Longitudinal speed of sound, transverse speed of sound, shear modulus and mean nearest-neighbour distance calculated for crystals of space group P2/m

Using UPET with PET-MAD-S 1.6, we computed the longitudinal speed of sound, transverse speed of sound, shear modulus and mean nearest-neighbour distance of 17 crystals of space group P2/m, and the table reports the results.

| crystal | longitudinal speed of sound (km/s) | transverse speed of sound (km/s) | shear modulus (GPa) | mean nearest-neighbour distance (Å) |
|---|---|---|---|---|
| VMo3N4 | 7.8 | 4.552 | 175 | 2.127 |
| NbMo3N4 | 7.6 | 4.420 | 173 | 2.182 |
| TaMo3N4 | 6.9 | 3.926 | 164 | 2.188 |
| ZrHfRu2N4 | 6.9 | 3.841 | 153 | 2.191 |
| Hf2TiN2 | 5.5 | 3.169 | 111 | 2.193 |
| HfTaC2 | 5.7 | 3.373 | 155 | 2.253 |
| YSc4InN6 | 8.2 | 5.008 | 134 | 2.267 |
| CaZn2AsP | 4.7 | 2.460 | 26 | 2.514 |
| VW2MoSi8 | 7.3 | 4.641 | 168 | 2.552 |
| Ti4Si3Ge | 6.1 | 2.861 | 40 | 2.604 |
| TaVRe2 | 4.2 | 2.092 | 73 | 2.650 |
| BaSrSi4 | 5.0 | 2.919 | 32 | 2.685 |
| AlW7 | 4.7 | 2.647 | 121 | 2.715 |
| Na2LiBi3S6 | 4.5 | 2.496 | 34 | 2.720 |
| Mg3SbAs | 4.4 | 2.244 | 19 | 2.733 |
| CuAu3Sn4 | 3.2 | 1.439 | 22 | 2.743 |
| Pb4TeSeS2 | 3.2 | 1.743 | 24 | 3.039 |

A higher longitudinal speed of sound is mostly accompanied by a higher transverse speed of sound in this set, though not in every case. An example that departs from the trend is Ti4Si3Ge. Its longitudinal speed of sound of 6.1 km/s lies above the 5.5 km/s of Hf2TiN2, yet its transverse speed of sound is lower: 2.861 km/s against 3.169 km/s. A mean longitudinal speed of sound of 7.2 km/s is found for the 6 crystals that contain nitrogen, compared with 4.8 km/s for the rest. The longitudinal speed of sound falls steadily through the series VMo3N4 7.8 km/s, NbMo3N4 7.6 km/s, TaMo3N4 6.9 km/s, in which one element moves down its group.